Using VASP with PBEsol, we calculated the electronic permittivity, mean nearest-neighbour distance and band gap of 10 crystals that contain hafnium. Here are the numbers.

<table>
<tr><th>crystal</th><th>structure</th><th>electronic relative permittivity</th><th>mean nearest-neighbour distance (Å)</th><th>band gap (eV)</th></tr>
<tr><td>SrHfO3</td><td>R-3c</td><td>4.4</td><td>2.16</td><td>4.09</td></tr>
<tr><td>Hf2TiSiO8</td><td>I-4m2</td><td>4.5</td><td>1.78</td><td>3.76</td></tr>
<tr><td>BaCaZrHfO6</td><td>F-43m</td><td>4.7</td><td>2.23</td><td>3.39</td></tr>
<tr><td>HfTi2GeO8</td><td>P2</td><td>5.3</td><td>1.92</td><td>2.81</td></tr>
<tr><td>Mg2HfTiO6</td><td>I4/m</td><td>5.3</td><td>2.01</td><td>2.58</td></tr>
<tr><td>HfSnO4</td><td>P2_1/c</td><td>4.6</td><td>2.06</td><td>2.55</td></tr>
<tr><td>HfTiPb2O6</td><td>Pmm2</td><td>6.6</td><td>2.04</td><td>2.28</td></tr>
<tr><td>HfTiO4</td><td>Cmmm</td><td>6.2</td><td>1.98</td><td>2.11</td></tr>
<tr><td>Hf2GeN4</td><td>P2_1/m</td><td>6.5</td><td>1.94</td><td>1.53</td></tr>
<tr><td>LiHfAlPd</td><td>F-43m</td><td>20.2</td><td>2.71</td><td>0.83</td></tr>
</table>

There is a tendency for a larger band gap to come with a lower electronic permittivity, with some exceptions. The trend does not hold for HfTi2GeO8 and HfSnO4. The band gap is 2.81 eV for HfTi2GeO8 and 2.55 eV for HfSnO4, while the electronic permittivity is 5.3 for HfTi2GeO8, which is higher than the 4.6 of HfSnO4. Looking at the electronic permittivity, LiHfAlPd comes out on top with 20.2, and SrHfO3 comes last with 4.4.